Computed values: minimum direct gaps of crystals of space group P3m1

In this example, Quantum ESPRESSO 7.5 and PBE+D3 were used to calculate the minimum direct gaps for 6 crystals of space group P3m1, and the results are collected in the table below. One detail to keep in mind is that the crystal structures were relaxed with LDA before these calculations were made. The mean atomic mass in the table is not a calculated result. It follows directly from the chemical formula.

| crystal | mean atomic mass (u) | minimum direct gap (eV) |
|---|---|---|
| In3AsP2 | 80.2 | 0.360 |
| Al3In3As5P | 69.2 | 0.651 |
| Al3Ga3As5P | 58.0 | 1.194 |
| Al2InP3 | 43.6 | 2.030 |
| Al2InSb3 | 89.0 | 0.828 |
| Al2InAs3 | 65.6 | 0.981 |

One trend stands out: when the mean atomic mass is higher, the minimum direct gap is in most cases smaller. Not every pair follows it. Compare Al2InSb3 and In3AsP2: the mean atomic mass of Al2InSb3 is 89.0 u, that of In3AsP2 is 80.2 u, but for the minimum direct gap we find 0.828 eV for Al2InSb3 and 0.360 eV for In3AsP2, so the minimum direct gap of Al2InSb3 is larger.